# Point defects in crystals that contain arsenic compared by outward shift of the neighbours, maximum shift of a host atom and defect formation energy

None of the values in this table are measured. The outward shift of the neighbours, maximum shift of a host atom and defect formation energy of these 15 point defects in crystals that contain arsenic come from PET-OMAD-S+D3(BJ) calculations carried out in UPET 0.3.1.

| crystal | crystal structure | defect | mean outward shift of neighbours (Å) | max. shift of a host atom (Å) | defect formation energy (eV) |
|---|---|---|---|---|---|
| Al2In3As2P3 | Cm | In vacancy (site 1 of 3), cell of 29 atoms | -0.48 | 0.59 | 3.5 |
| PtSbAs | P2_13 | Sb-on-As antisite, cell of 48 atoms | 0.09 | 0.12 | 0.2 |
| Al4SbAs2P | Pm | Al vacancy (next to 3 As and 1 Sb), cell of 31 atoms | -0.34 | 0.83 | 2.7 |
| Al6As3PN2 | P31m | P-on-N antisite, cell of 36 atoms | 0.33 | 0.35 | 1.0 |
| AlIn5As6 | Cm | As-on-In antisite (site 1 of 5), cell of 36 atoms | -0.08 | 0.10 | 1.5 |
| Ga2AsP | R3m | As-on-P antisite, cell of 28 atoms | 0.07 | 0.07 | 0.2 |
| GaB3SbAs3 | Pmm2 | B-on-As antisite (site 2 of 3), cell of 32 atoms | -0.31 | 0.36 | 1.0 |
| Sb2As2Te3Se3 | R3m | Te vacancy (site 1 of 3), cell of 29 atoms | 0.07 | 0.14 | 1.8 |
| Ca3Ag3AsP2 | P-62m | Ag vacancy, cell of 26 atoms | -0.03 | 0.14 | 0.7 |
| In2AsP | Pmm2 | As-on-In antisite (site 4 of 6), cell of 24 atoms | -0.07 | 0.07 | 1.8 |
| AlGa2AsP2 | Cm | Ga vacancy (next to 2 As and 2 P), cell of 35 atoms | -0.31 | 0.38 | 3.8 |
| Ga3AlAs4 | P3m1 | Ga-on-Al antisite, cell of 32 atoms | 0.00 | 0.00 | 0.2 |
| AlAs | Pa-3 | Al vacancy, cell of 31 atoms | -0.10 | 0.37 | 2.6 |
| AlGa2As3 | Cmc2_1 | Ga vacancy (site 1 of 2), cell of 23 atoms | -0.25 | 0.36 | 3.3 |
| Ga4As3P | Amm2 | As vacancy (site 1 of 2), −1.5% biaxial strain in the (001) plane, cell of 47 atoms | -0.37 | 0.50 | 2.8 |

The 8 crystals that contain aluminium have a mean defect formation energy of 2.3 eV. For the others the mean is 1.2 eV. In most cases, going to a crystal with a larger maximum shift of a host atom also brings a higher defect formation energy. A counterexample is the Ag vacancy in Ca3Ag3AsP2, which has a larger maximum shift of a host atom than the As-on-In antisite in In2AsP (0.14 Å against 0.07 Å) and still a defect formation energy that is lower (0.7 eV against 1.8 eV). The Al vacancy in Al4SbAs2P and the Ga vacancy in AlGa2AsP2 likewise do not follow the tendency. With 0.83 Å, the Al vacancy in Al4SbAs2P has the larger maximum shift of a host atom (compared with 0.38 Å for the Ga vacancy in AlGa2AsP2), but the defect formation energy of the Al vacancy in Al4SbAs2P is lower, 2.7 eV as opposed to 3.8 eV.